Below are 9 crystals of two elements with their elastic constant C12, Young's modulus and elastic constant C11. The values come from calculations with PBEsol, run in GPAW 26.7.0.

| crystal | C12 (GPa) | Young's modulus (GPa) | C11 (GPa) |
|---|---|---|---|
| KI (rock salt) | 3.5 | 15.8 | 30 |
| BaHg (CsCl type) | 20.4 | 39.8 | 44 |
| Mg3Bi2 (P-3m1) | 36.2 | 39.2 | 61 |
| LaMg3 (Fm-3m) | 28.4 | 67.2 | 63 |
| GeSn (P-3m1) | 38.0 | 57.0 | 74 |
| LaBi (rock salt) | 12.8 | 72.4 | 134 |
| Si7Sn (P-4m2) | 34.7 | 130.9 | 161 |
| Si9Ge (I-4) | 51.2 | 148.2 | 162 |
| HfAl2 (cubic Laves) | 53.7 | 233.5 | 268 |

At 233.5 GPa, the Young's modulus of HfAl2 is the highest here. The Young's modulus of KI, 15.8 GPa, is the lowest. The elastic constant C11 and the Young's modulus tend to go together. A higher elastic constant C11 usually comes with a higher Young's modulus. Compare Mg3Bi2 and BaHg. The elastic constant C11 is higher for Mg3Bi2 (61 GPa) than for BaHg (44 GPa). The Young's modulus is lower for Mg3Bi2 (39.2 GPa) than for BaHg (39.8 GPa).